A comparison of lattice parameter a and minimum direct gap among crystals of space group Imm2 that contain phosphorus

The lattice parameter a and minimum direct gap shown below for 7 crystals of space group Imm2 that contain phosphorus were calculated with r2SCAN+D3(BJ), with every run done in VASP 6.6.1.

```
crystal,a (Å),minimum direct gap (eV)
In3Sb2P,4.4578,0.15
In3SbAsP,4.3603,0.16
In3As2P,4.2508,0.45
Ga3Sb2P,4.1565,0.56
Ga3SbAsP,4.0500,0.72
Al3Sb2P,4.1798,1.12
Ga3As2P,3.9383,1.47
```

Ga3As2P and In3Sb2P mark the lower and upper limits of the lattice parameter a, with 3.9383 Å and 4.4578 Å respectively. Where the minimum direct gap is larger, the lattice parameter a is usually smaller. The rule does not hold for every pair. Although Al3Sb2P has the larger minimum direct gap (1.12 eV, compared with 0.56 eV for Ga3Sb2P), its lattice parameter a of 4.1798 Å is larger than the 4.1565 Å of Ga3Sb2P. The 3 crystals that contain indium have a mean lattice parameter a of 4.3563 Å, compared with 4.0812 Å for the rest.